The table below lists the maximum shift of a host atom and defect formation energy of 12 point defects in crystals that contain tin, as calculated with PET-OMAD-S in UPET.

```
crystal      crystal structure                                                      defect  max. shift of a host atom (Å)  defect formation energy (eV)
Si2Sn                     C2/m                           Cu interstitial, cell of 37 atoms                          0.140                          1.16
Ni3Cu2AgSn2               Cmmm                  Sn vacancy (site 1 of 2), cell of 31 atoms                          0.412                          2.00
Li4Mg2SnPb                R-3m                                Sn vacancy, cell of 31 atoms                          0.106                          1.94
SiGe2Sn                   Pmm2        Ge vacancy (next to 2 Ge and 2 Sn), cell of 31 atoms                          0.534                          1.60
Sn4Se3S5                   R3m            Se-on-S antisite (site 1 of 3), cell of 24 atoms                          0.024                          0.15
SnPb2Se3                  P2/m                            H interstitial, cell of 25 atoms                          0.329                          0.88
Si3Sn                       R3                  Sn vacancy (site 3 of 3), cell of 23 atoms                          1.459                          2.90
Hf2SnS6                      –  S vacancy (next to 1 Hf and 2 Sn), sheet, cell of 26 atoms                          0.473                          1.61
GaCu6Sn                  P-6m2                            H interstitial, cell of 25 atoms                          0.052                          0.30
Cu8Ag3AuSn4                 Cm           Ag-on-Cu antisite (site 6 of 6), cell of 32 atoms                          0.104                          0.13
TiSnPb2O6                 P4mm                         Pb-on-Sn antisite, cell of 40 atoms                          0.107                          2.98
Si3SnC4                     Cm                  Si vacancy (site 3 of 3), cell of 31 atoms                          0.870                          6.87
```

Of the crystals listed, the Sn vacancy in Si3Sn has the largest maximum shift of a host atom (1.459 Å), while the Se-on-S antisite in Sn4Se3S5 has the smallest maximum shift of a host atom (0.024 Å). On the whole, a higher defect formation energy is accompanied by a larger maximum shift of a host atom, though some exceptions occur. Exceptions do occur. For the Pb-on-Sn antisite in TiSnPb2O6, a defect formation energy of 2.98 eV is found together with a maximum shift of a host atom of 0.107 Å, and for the Ge vacancy in SiGe2Sn, a defect formation energy of 1.60 eV together with a maximum shift of a host atom of 0.534 Å. Thus the Pb-on-Sn antisite in TiSnPb2O6 has the higher defect formation energy, but its maximum shift of a host atom is smaller. The 4 crystals that contain silicon have a mean maximum shift of a host atom of 0.751 Å, whereas the mean for the others is 0.201 Å. The defect energies are for neutral defects, with atoms exchanged with the pure elements.